## Point defects in crystals that contain zinc compared by maximum atomic spin moment, defect formation energy, maximum shift of a host atom and maximum gap near the Fermi level

This table holds maximum atomic spin moment, defect formation energy, maximum shift of a host atom and maximum gap near the Fermi level for 13 point defects in crystals that contain zinc. The values come from PBEsol calculations run in the unnamed plane-wave code.

| crystal | crystal structure | defect | max. spin moment of an atom (μB) | defect formation energy (eV) | max. shift of a host atom (Å) | max. gap near the Fermi level (eV) |
|---|---|---|---|---|---|---|
| MnZnAl4Te8 | C2 | Al interstitial, cell of 29 atoms | 3.95 | 1.552 | 0.37 | 0.271 |
| ZnH2O2 | – | H vacancy, sheet, cell of 34 atoms | 0.35 | 2.775 | 0.11 | 2.148 |
| MgZnSiO4 | Imma | Zn vacancy, cell of 27 atoms | 0.19 | 4.821 | 0.13 | 2.910 |
| Mg2ZnCdO4 | P3m1 | Cd vacancy, cell of 31 atoms | 0.40 | 4.870 | 0.50 | 1.203 |
| Mg2ZnO3 | P-3m1 | Zn vacancy, cell of 23 atoms | 0.22 | 5.467 | 0.10 | 3.403 |
| Ti2ZnCdO6 | R3 | Zn vacancy, cell of 39 atoms | 0.11 | 5.662 | 0.16 | 3.104 |
| MgZnO2 | P3m1 | Zn vacancy, +2% biaxial strain in the (0001) plane, cell of 35 atoms | 0.23 | 5.691 | 0.57 | 1.914 |
| Sc3Zn2InO8 | Cm | Zn vacancy (site 1 of 2), cell of 27 atoms | 0.47 | 5.852 | 0.30 | 2.441 |
| MgZnSi2N4 | Pc | Mg vacancy, cell of 31 atoms | 0.26 | 6.444 | 0.21 | 3.092 |
| ZnGa2O4 | spinel | Zn vacancy, cell of 27 atoms | 0.38 | 6.569 | 0.11 | 2.420 |
| Mg5ZnO6 | Cm | Mg vacancy (site 5 of 5), cell of 35 atoms | 0.18 | 8.154 | 0.20 | 2.731 |
| Mg2Zn3CdO6 | R3 | Mg vacancy (site 2 of 2), cell of 23 atoms | 0.34 | 8.504 | 0.22 | 1.090 |
| Sc2Zn2GaInO8 | Cm | Sc vacancy (site 2 of 2), cell of 27 atoms | 0.32 | 11.691 | 0.72 | 1.736 |

Crystals with a larger maximum atomic spin moment mostly have a smaller maximum gap near the Fermi level. Compare the Zn vacancy in Sc3Zn2InO8 with the Mg vacancy in Mg2Zn3CdO6. With 0.47 μB, the Zn vacancy in Sc3Zn2InO8 has a larger maximum atomic spin moment than the Mg vacancy in Mg2Zn3CdO6 (0.34 μB), and still its maximum gap near the Fermi level of 2.441 eV is larger than that of the Mg vacancy in Mg2Zn3CdO6, which is 1.090 eV. Of all entries, the Al interstitial in MnZnAl4Te8 has the largest maximum atomic spin moment (3.95 μB) and the Zn vacancy in Ti2ZnCdO6 the smallest maximum atomic spin moment (0.11 μB).

The defects are neutral, and their energies refer to atoms exchanged with the pure elements.